## Calculated lattice parameter a, lattice parameter b and density across crystals of space group P2/m that contain selenium

For 8 crystals of space group P2/m that contain selenium, we calculated lattice parameter a, lattice parameter b and density with SevenNet-0+D3(BJ) as implemented in SevenNet, and the results are collected below.

```
crystal,a (Å),b (Å),density (g/cm³)
Bi4Te4SeS,7.38,4.2627,7.8
BiSbTeSe2,7.24,4.1699,7.1
In4Se3S3,6.82,3.8587,5.5
Ga4TeSe3,6.63,3.8371,5.2
HfSeS,5.92,3.6567,7.0
HfSnSe2S2,5.81,3.7441,6.2
ZrPtSe4,5.77,3.7587,7.6
HfPtSe4,5.76,3.7228,8.8
```

If you compare crystals two at a time, the one with the larger lattice parameter b mostly also has the larger lattice parameter a. Look at ZrPtSe4 and HfSeS to see that the rule is not strict: ZrPtSe4 has a larger lattice parameter b (3.7587 Å against 3.6567 Å), but a smaller lattice parameter a (5.77 Å against 5.92 Å). Of all entries, Bi4Te4SeS has the largest lattice parameter a, at 7.38 Å, and HfPtSe4 the smallest, at 5.76 Å.

Calculations of this kind don't tell us whether all of these crystals can be made. Some of them exist only on paper.